## Table of mean nearest-neighbour distance and density of states near the Fermi level for crystals of two elements

Below are the mean nearest-neighbour distance and density of states near the Fermi level for 10 crystals of two elements. All values come from r2SCAN calculations that I ran in the unnamed plane-wave code.

| crystal | structure | mean nearest-neighbour distance (Å) | DOS within 0.2 eV of the Fermi level (states/eV per atom) |
|---|---|---|---|
| Th2Sn | I4/mcm | 3.26 | 0.679 |
| Nb2Au3 | I4/mmm | 2.88 | 0.648 |
| Ti3Al | Cu3Au type | 2.86 | 0.972 |
| Ta3Al5 | P4/mmm | 2.80 | 0.370 |
| PdPt2 | I4/mmm | 2.77 | 1.816 |
| NbW8 | I4/mmm | 2.74 | 0.383 |
| Al3Rh2 | P-3m1 | 2.50 | 0.551 |
| Ni3Mo | Pmmn | 2.48 | 0.747 |
| Ni3S2 | R32 | 2.24 | 0.397 |
| CuS | zinc blende | 2.24 | 0.800 |

Density of states near the Fermi level and mean nearest-neighbour distance do not appear to be related in any obvious way here. PdPt2 has the highest density of states near the Fermi level in the table, at 1.816 states/eV per atom, and Ta3Al5 the lowest density of states near the Fermi level, at 0.370 states/eV per atom.